Films with (010) faces: calculated ionisation energy and band gap

For each of 8 films with (010) faces, we calculated the ionisation energy and band gap with r2SCAN, using GPAW 26.7.0.

| crystal | crystal structure | film | ionisation energy (eV) | band gap (eV) |
|---|---|---|---|---|
| Al3Sb2As(010) | Imm2 | 6.4 Å | 5.40 | 0.5 |
| PbSnS2(010) | Amm2 | 6.2 Å | 4.93 | 1.0 |
| SiGe3(010) | Imm2 | 6.5 Å, H-capped | 4.67 | 1.1 |
| Ta2O5(010) | Pmmn | 19.5 Å | 5.87 | 1.5 |
| Cd3Se2S(010) | Cmc2_1 | 7.4 Å | 6.03 | 1.8 |
| ZnCdSe2(010) | Pmc2_1 | 7.2 Å | 5.88 | 2.0 |
| AlB2N3(010) | Cc | 8.0 Å | 5.46 | 3.0 |
| YNbO4(010) | Imm2 | 6.6 Å | 6.96 | 4.7 |

Sorting the table by band gap shows the ionisation energy mostly increasing along with it. The rule does not hold for every pair. Although SiGe3(010) has the larger band gap (1.1 eV, compared with 0.5 eV for Al3Sb2As(010)), its ionisation energy of 4.67 eV is lower than the 5.40 eV of Al3Sb2As(010). AlB2N3(010) and Cd3Se2S(010) also go against the tendency: AlB2N3(010) has the larger band gap (3.0 eV against 1.8 eV), yet its ionisation energy is lower than that of Cd3Se2S(010) (5.46 eV against 6.03 eV).